Crystals of space group P-4m2 and their net spin moments per atom

We calculated the net spin moments per atom of 13 crystals of space group P-4m2. The method was r2SCAN. The calculations ran in VASP 6.6.1. Before these calculations, all structures were relaxed with PBE+U. The mean atomic mass was not calculated. It is taken from the formula.

| crystal | net moment per atom (μB) | mean atomic mass (u) |
|---|---|---|
| Zn3Fe8SnO16 | 0.000 | 36.3 |
| MnFeF4 | 0.000 | 31.1 |
| CoNi11O16 | 0.036 | 34.3 |
| Mn8ZnCo3O16 | 0.107 | 33.5 |
| CsNa3V2F12 | 0.111 | 29.5 |
| MgV8Fe3O16 | 0.154 | 30.5 |
| Li4TiV3O10 | 0.166 | 21.6 |
| Cr3Ni9O16 | 0.238 | 33.6 |
| Cr4Fe7CoO16 | 0.533 | 32.6 |
| Zn3Fe4Co5O16 | 0.607 | 34.6 |
| Mn5Zn3Ni4O16 | 0.893 | 34.3 |
| Fe9Co3O16 | 0.893 | 33.4 |
| V5Zn3Fe4O16 | 1.031 | 33.2 |

In this table the net spin moment per atom and the mean atomic mass show no clear relation.